Band gap, surface energy and ionisation energy for a set of films that contain phosphorus

The table lists the band gap, surface energy and ionisation energy of 8 films that contain phosphorus, calculated with r2SCAN in the unnamed plane-wave code.

```
crystal          crystal structure    film  band gap (eV)  surface energy (J/m²)  ionisation energy (eV)
Ba3P4(010)                    Fdd2  18.3 Å          0.618                  0.520                    2.87
In2PN(11-20)                  P3m1   7.8 Å          0.850                  0.486                    5.40
In3SbAsP(100)                 Imm2   8.7 Å          0.907                  0.524                    4.90
ZnP2(100)                   Pna2_1  13.8 Å          1.656                  0.614                    5.18
AlGa2In2P5(010)                 Cm   4.0 Å          2.235                  0.654                    5.82
GaAlP2(11-20)                 P3m1   3.8 Å          2.373                  0.731                    6.09
Al2GaP3(11-20)                P3m1   3.9 Å          2.506                  0.786                    6.16
ScPO4(100)                     I-4  11.4 Å          3.371                  0.932                    6.74
```

Broadly, band gap and ionisation energy rise together, so a larger band gap usually means a higher ionisation energy. The trend fails for In3SbAsP(100) against In2PN(11-20). With the larger band gap (0.907 eV against 0.850 eV), In3SbAsP(100) has the lower ionisation energy (4.90 eV against 5.40 eV). The 3 crystals that contain gallium have a mean ionisation energy of 6.02 eV, the others one of 5.02 eV.